**Calculated density and band gap for crystals that contain gallium**

This table collects calculated density and band gap for 10 crystals that contain gallium. The method throughout is PBEsol, and the program is VASP. The mean atomic mass needs no calculation of this kind, since it is fixed by the formula of each crystal.

| crystal | mean atomic mass (u) | density (g/cm³) | band gap (eV) |
|---|---|---|---|
| GaAl3N4 (Pm-3m) | 26 | 4.999 | 1.788 |
| Ga3P2N (I-4m2) | 48 | 4.687 | 0.214 |
| Sc5Ga3 (P6_3/mcm) | 54 | 4.419 | 0.000 |
| MgZnGa4O8 (F-43m) | 35 | 5.648 | 2.804 |
| Ga2O3 (Ia-3) | 37 | 6.196 | 2.450 |
| Ga4Sb3As (Cm) | 90 | 5.522 | 0.000 |
| AlGa2N3 (P6_3mc) | 35 | 5.213 | 2.482 |
| Sc6AlGaC2 (P4/mmm) | 39 | 3.671 | 0.000 |
| GaAg3 (Cu3Au type) | 98 | 9.969 | 0.000 |
| AlGa4As2P3 (Cm) | 55 | 4.309 | 1.312 |

- A similar mean atomic mass does not guarantee a similar band gap. For Sc5Ga3 and AlGa4As2P3 the mean atomic mass is 54 u and 55 u, while the band gap is 0.000 eV and 1.312 eV.
- As a rule, crystals with a higher mean atomic mass have a smaller band gap, though the tendency is not strict.
- One exception is AlGa4As2P3. Its mean atomic mass is higher than that of Sc6AlGaC2 (55 u against 39 u), yet its band gap is larger (1.312 eV against 0.000 eV).